The table holds the defect formation energy, outward shift of the neighbours and maximum shift of a host atom of 9 point defects in crystals that contain sulfur. All values are my own calculations with PBE+D3(BJ), run in VASP.

| crystal | crystal structure | defect | defect formation energy (eV) | mean outward shift of neighbours (Å) | max. shift of a host atom (Å) |
|---|---|---|---|---|---|
| ZnCdP2S6 | C2 | P-on-S antisite (site 2 of 3), cell of 30 atoms | 2.10 | 0.0 | 0.13 |
| W3MoSe5S3 | P3m1 | S-on-Se antisite (site 2 of 5), cell of 36 atoms | −0.60 | 0.0 | 0.03 |
| TiS2 | CdI2 type | Ti vacancy, +3% biaxial strain in the (0001) plane, cell of 26 atoms | 3.24 | 0.0 | 0.10 |
| NbMo3S8 | P-6m2 | S vacancy (site 3 of 4), cell of 35 atoms | 3.34 | 0.0 | 0.07 |
| Sn3SeS5 | P3m1 | Sn vacancy (site 1 of 3), cell of 35 atoms | 3.45 | 0.0 | 1.18 |
| TiMoSe2S2 | P3m1 | Mo vacancy, cell of 23 atoms | 5.48 | 0.0 | 0.44 |
| HfNbS4 | P-3m1 | Hf-on-Nb antisite, cell of 24 atoms | −1.63 | 0.0 | 0.03 |
| TiMoSeS3 | P3m1 | S-on-Mo antisite, cell of 24 atoms | 5.41 | 0.1 | 0.12 |
| TiTaSnS6 | P3m1 | S vacancy (site 3 of 6), cell of 35 atoms | 3.34 | 0.3 | 0.37 |

Of all entries, the Mo vacancy in TiMoSe2S2 comes out with the highest defect formation energy (5.48 eV), while the Hf-on-Nb antisite in HfNbS4 has the lowest (−1.63 eV). On the whole, the maximum shift of a host atom is larger where the defect formation energy is higher.

Compare the S vacancy in NbMo3S8 with the P-on-S antisite in ZnCdP2S6: the first has the higher defect formation energy (3.34 eV against 2.10 eV) and still the smaller maximum shift of a host atom (0.07 Å against 0.13 Å). Averaged over the 4 crystals that contain titanium, the defect formation energy is 4.37 eV. For the rest it is 1.33 eV. All defects here are neutral. Their energies refer to exchanging atoms with the pure elements.